The table lists the Poisson's ratio, elastic constant C44 and Young's modulus of 11 crystals of space group R3. All values were calculated with PET-OMat-S+D3(BJ) in UPET.

| crystal | Poisson's ratio | C44 (GPa) | Young's modulus (GPa) |
|---|---|---|---|
| SnPbCl6 | 0.32 | 5.22 | 13.5 |
| SnPbBr6 | 0.30 | 5.89 | 14.9 |
| ScAlCl6 | 0.28 | 4.19 | 24.3 |
| Sn3SeS5 | 0.25 | 4.76 | 40.7 |
| Y4AlGaN6 | 0.37 | 65.00 | 99.5 |
| Sc2AlN3 | 0.32 | 127.27 | 163.4 |
| Li2ZrWO6 | 0.24 | 83.20 | 191.8 |
| Zr3Si3N8 | 0.29 | 74.14 | 194.4 |
| Li2WSnO6 | 0.24 | 88.76 | 208.6 |
| Ru4SiGe3 | 0.31 | 71.00 | 219.7 |
| Li2ZrSeO6 | 0.24 | 100.51 | 220.9 |

Where the Young's modulus is higher, the elastic constant C44 is mostly higher too. Ru4SiGe3 and Sc2AlN3 do not fit the tendency. The Young's modulus is 219.7 GPa for Ru4SiGe3 and 163.4 GPa for Sc2AlN3. The elastic constant C44 is 71.00 GPa for Ru4SiGe3 and 127.27 GPa for Sc2AlN3, so the elastic constant C44 of Ru4SiGe3 is lower.